Calculated mean nearest-neighbour distance, band gap and density of states near the Fermi level of films with (11-20) faces

For each of 11 films with (11-20) faces the table gives mean nearest-neighbour distance, band gap and density of states near the Fermi level from r2SCAN calculations run in VASP.

```
crystal	crystal structure	film	mean nearest-neighbour distance (Å)	band gap (eV)	DOS within 0.2 eV of the Fermi level (states/eV per atom)
Lu(11-20)	hcp	10.4 Å	3.334	0.00	1.709
MgZr(11-20)	R-3m	7.6 Å	2.958	0.00	1.018
HfBe2(11-20)	P6/mmm	7.5 Å	2.320	0.00	0.899
WN(11-20)	WC type	8.5 Å	2.132	0.00	0.456
TaMoC2(11-20)	P-6m2	5.9 Å	2.081	0.00	0.669
BaAgF6(11-20)	R-3m	11.3 Å	2.078	0.00	0.433
Si4C(11-20)	R3m	5.2 Å	2.077	0.00	0.165
TiAlN2(11-20)	R-3m	4.3 Å	2.018	0.00	0.553
MgReN2(11-20)	P6_3/mmc	5.8 Å	2.011	0.00	0.501
MoB2(11-20)	P6/mmm	13.6 Å	1.950	0.00	0.499
AlB2(11-20)	P6/mmm	6.0 Å	1.900	0.00	0.226
```

The mean nearest-neighbour distance is largest for Lu(11-20) (3.334 Å) and smallest for AlB2(11-20) (1.900 Å). Sorting by density of states near the Fermi level roughly sorts by mean nearest-neighbour distance as well, with larger mean nearest-neighbour distances mostly among crystals of higher density of states near the Fermi level. An exception: TiAlN2(11-20) has a higher density of states near the Fermi level than WN(11-20) (0.553 states/eV per atom against 0.456 states/eV per atom), yet its mean nearest-neighbour distance is smaller (2.018 Å against 2.132 Å).